### Crystals that contain oxygen: bulk modulus, elastic constant C11 and density

For 12 crystals that contain oxygen, the bulk modulus, elastic constant C11 and density were calculated with SevenNet-l3i5 in SevenNet 0.13.0, and the results are collected in the table. The column for mean atomic mass is derived from the formula rather than from the calculations.

<table>
<tr><th>crystal</th><th>structure</th><th>bulk modulus (GPa)</th><th>C11 (GPa)</th><th>density (g/cm³)</th><th>mean atomic mass (u)</th></tr>
<tr><td>InCoO3</td><td>cubic perovskite</td><td>259</td><td>333.1</td><td>7.21</td><td>44.35</td></tr>
<tr><td>GeSnO4</td><td>P-42_1m</td><td>184</td><td>231.0</td><td>6.33</td><td>42.56</td></tr>
<tr><td>Hf4H7O</td><td>P-43m</td><td>175</td><td>201.1</td><td>10.70</td><td>61.42</td></tr>
<tr><td>HfO2</td><td>P4_2/nmc</td><td>174</td><td>355.0</td><td>10.35</td><td>70.16</td></tr>
<tr><td>Ca3Hf4SnO12</td><td>Im-3</td><td>167</td><td>287.1</td><td>7.14</td><td>57.24</td></tr>
<tr><td>Al2Ga5BiO12</td><td>R3</td><td>167</td><td>306.8</td><td>6.39</td><td>40.18</td></tr>
<tr><td>ZnCdGeSnO6</td><td>R3</td><td>143</td><td>267.7</td><td>6.48</td><td>46.51</td></tr>
<tr><td>ScTi2BiO6</td><td>R3</td><td>143</td><td>225.4</td><td>6.21</td><td>44.57</td></tr>
<tr><td>MnCdO2</td><td>R-3m</td><td>119</td><td>175.6</td><td>6.62</td><td>49.84</td></tr>
<tr><td>Mg3Zn2CdO6</td><td>P3m1</td><td>113</td><td>166.4</td><td>4.37</td><td>34.34</td></tr>
<tr><td>CoNi2SO6</td><td>R3</td><td>110</td><td>211.5</td><td>5.21</td><td>30.44</td></tr>
<tr><td>Ag8O3F</td><td>P-3m1</td><td>103</td><td>132.5</td><td>8.57</td><td>77.50</td></tr>
</table>

The highest bulk modulus in the table belongs to InCoO3 (259 GPa), the lowest to Ag8O3F (103 GPa). As a rule, the crystals with the higher elastic constant C11 are also those whose bulk modulus is higher.

The trend does not hold everywhere. Compared with Hf4H7O, ZnCdGeSnO6 has a higher elastic constant C11 (267.7 GPa against 201.1 GPa), but its bulk modulus is lower (143 GPa against 175 GPa). Likewise, the bulk modulus of Al2Ga5BiO12 is lower than that of GeSnO4 (167 GPa and 184 GPa), even though Al2Ga5BiO12 has a higher elastic constant C11 (306.8 GPa and 231.0 GPa).